### Computed maximum atomic spin moment and formation energy of crystals that contain chromium

We computed maximum atomic spin moment and formation energy with r2SCAN in the unnamed code for 9 crystals that contain chromium, and the table gives the results.

| crystal | structure | max. spin moment of an atom (μB) | formation energy (eV/atom) |
|---|---|---|---|
| CrMoC2 | P4/mmm | 2.089 | 0.0386 |
| Hf2TiCrN4 | P2/m | 2.120 | -1.5754 |
| TiCrMo2N4 | P2/m | 2.359 | -0.8081 |
| TiTa2CrO8 | Imm2 | 2.486 | -2.9964 |
| ZrCrN2 | P4/mmm | 2.752 | -1.3163 |
| Cr2FeS4 | spinel | 3.258 | -0.9517 |
| Cr2FeO4 | spinel | 3.261 | -2.1257 |
| Cr2FeTe4 | spinel | 3.287 | -0.3123 |
| Cr2FeSe4 | spinel | 3.342 | -0.7021 |

For these crystals, the formation energy does not follow the maximum atomic spin moment in any consistent way. A mean maximum atomic spin moment of 3.287 μB holds for the 4 crystals that contain iron, while the rest average 2.361 μB. Although Cr2FeO4 and Cr2FeTe4 share nearly the same maximum atomic spin moment, 3.261 μB and 3.287 μB, their formation energies of -2.1257 eV/atom and -0.3123 eV/atom are clearly different.